## Results for point defects in crystals that contain titanium: distance to the site's neighbours, density of states near the Fermi level and change in volume per atom

Below are calculated values of the distance to the site's neighbours, density of states near the Fermi level and change in volume per atom for 8 point defects in crystals that contain titanium. The method is PBE, and the program is VASP.

| crystal | crystal structure | defect | mean distance to neighbours (Å) | DOS within 0.4 eV of the Fermi level (states/eV per atom) | change in volume (%) |
|---|---|---|---|---|---|
| Ti3Nb2C2N3 | R3m | 25% W | 2.189 | 0.4 | -0.7 |
| Ti3NiSi4 | Pm | 6.25% As | 2.641 | 0.5 | -0.2 |
| Ti4AlN5 | R-3m | 20% O | 2.217 | 0.3 | 1.0 |
| TiNbCo4 | F-43m | Zr-doped, cell of 24 atoms | 2.847 | 1.5 | 1.1 |
| TiNiPt2Si4 | Pm | 25% Al | 2.596 | 0.5 | 1.4 |
| TiWSi2 | P-6m2 | 25% Ga | 2.851 | 0.6 | 1.5 |
| TiTaSi2 | R-3m | 25% Zr | 2.640 | 0.5 | 1.8 |
| TiN | rock salt | Se-doped, cell of 32 atoms | 2.391 | 0.4 | 5.3 |

The distance to the site's neighbours of TiWSi2 with 25% Ga is 2.851 Å, the largest in the table. The distance to the site's neighbours of Ti3Nb2C2N3 with 25% W is 2.189 Å, the smallest. In most cases, a larger distance to the site's neighbours goes with a higher density of states near the Fermi level. Compare Ti4AlN5 with 20% O with Ti3Nb2C2N3 with 25% W. The distance to the site's neighbours is larger for Ti4AlN5 with 20% O (2.217 Å) than for Ti3Nb2C2N3 with 25% W (2.189 Å). Still, the density of states near the Fermi level of Ti4AlN5 with 20% O is lower, at 0.3 states/eV per atom against 0.4 states/eV per atom. Zr-doped TiNbCo4 and TiWSi2 with 25% Ga have nearly the same distance to the site's neighbours, 2.847 Å and 2.851 Å. Their density of states near the Fermi level differs clearly, 1.5 states/eV per atom against 0.6 states/eV per atom.